Calculated values (PET-MAD-S 1.6, UPET) of the density and elastic constant C12 are tabulated for 11 crystals of space group P4/mmm.

| crystal | density (g/cm³) | C12 (GPa) |
|---|---|---|
| Sr6GeSN2 | 4.1 | 28.7 |
| Zr3HfN4 | 8.8 | 183.8 |
| GeSnTeSe | 6.1 | 48.4 |
| Al2CuIr | 9.7 | 105.5 |
| Sr2BiH | 5.1 | 20.4 |
| Pb2SbI | 7.8 | 45.9 |
| RbBr2Cl | 2.7 | 10.0 |
| InTlBi2 | 9.9 | 33.3 |
| CsGeI2Br | 4.6 | 5.3 |
| Hf2SeSCl4 | 4.0 | 12.7 |
| GePbB12 | 4.8 | 43.7 |

- Of all entries, the density is highest for InTlBi2, at 9.9 g/cm³, and lowest for RbBr2Cl, at 2.7 g/cm³.
- As a rule, the density rises with the elastic constant C12 in this table.
- Against the tendency, the density of GeSnTeSe is lower than that of InTlBi2 (6.1 g/cm³ against 9.9 g/cm³), although GeSnTeSe has the higher elastic constant C12 (48.4 GPa against 33.3 GPa).